The longitudinal speed of sound, lattice parameter a, Debye temperature and shear modulus reported here for 6 crystals of space group Im-3m are calculated values. I obtained them with PBE, as implemented in the unnamed code, and list them in the table.

```
crystal   longitudinal speed of sound (km/s)  a (Å)  elastic Debye temperature (K)  shear modulus (GPa)
Al3GaCo4                                6.77  5.717                          560.7                101.4
Al4Co3Ru                                7.29  5.794                          619.9                123.1
Al4CoRu3                                6.74  5.947                          529.8                105.6
Al3Ru4Ge                                6.44  6.007                          492.3                106.9
La4MgZn3                                3.55  7.621                          219.3                 23.4
La4Mg3Zn                                3.67  7.825                          225.3                 21.5
```

As a rule, though not without exception, a crystal with a larger lattice parameter a has a lower Debye temperature here. The trend breaks down for Al4Co3Ru relative to Al3GaCo4. Its lattice parameter a is larger, at 5.794 Å against 5.717 Å, but its Debye temperature is higher, at 619.9 K against 560.7 K. Averaged over the 3 crystals that contain cobalt, the lattice parameter a is 5.819 Å. For the other crystals the mean is 7.151 Å. Of the crystals in the table, La4Mg3Zn has the largest lattice parameter a, 7.825 Å, and Al3GaCo4 has the smallest, 5.717 Å.